### Table of maximum atomic spin moment and degree of spin polarisation near the Fermi level for crystals that contain nickel

Calculations with PBE in SIESTA give the maximum atomic spin moment and degree of spin polarisation near the Fermi level of the 12 crystals that contain nickel listed below. The geometries are those obtained by relaxing each crystal with PBEsol. No calculation enters the mean atomic mass, which is fixed by the formula of each crystal.

| crystal | mean atomic mass (u) | max. spin moment of an atom (μB) | degree of spin polarisation (%) |
|---|---|---|---|
| Mn2NiAuSb2 (R3m) | 101.5 | 4.28 | 47.02 |
| MnCoNi6 (P4/mmm) | 58.3 | 3.18 | 63.56 |
| Fe3Ni2Rh (P3m1) | 64.6 | 2.82 | 59.94 |
| Fe3Ni2Pt (P3m1) | 80.0 | 2.81 | 62.72 |
| FeNiSbCl (P3m1) | 67.9 | 2.68 | 8.27 |
| FeNiIr2 (P-6m2) | 124.7 | 1.97 | 35.97 |
| TlFeNiS2 (I-4m2) | 76.6 | 1.86 | 43.94 |
| CoNi6Pt (P4/mmm) | 75.8 | 1.81 | 72.78 |
| Co2Ni2Pt (R3m) | 86.1 | 1.74 | 72.94 |
| CoNiCu (P3m1) | 60.4 | 1.63 | 67.86 |
| Co4NiCu5 (P4/mmm) | 61.2 | 1.47 | 69.79 |
| VNiSiGe (Pmn2_1) | 52.6 | 0.80 | 19.25 |

Of all entries, Co2Ni2Pt shows the highest degree of spin polarisation near the Fermi level and FeNiSbCl the lowest degree of spin polarisation near the Fermi level. Sorting by maximum atomic spin moment leaves the degree of spin polarisation near the Fermi level without a recognisable pattern. Averaged over the 5 crystals that contain cobalt, the degree of spin polarisation near the Fermi level is 69.39 %. For the remaining crystals it is 39.59 %.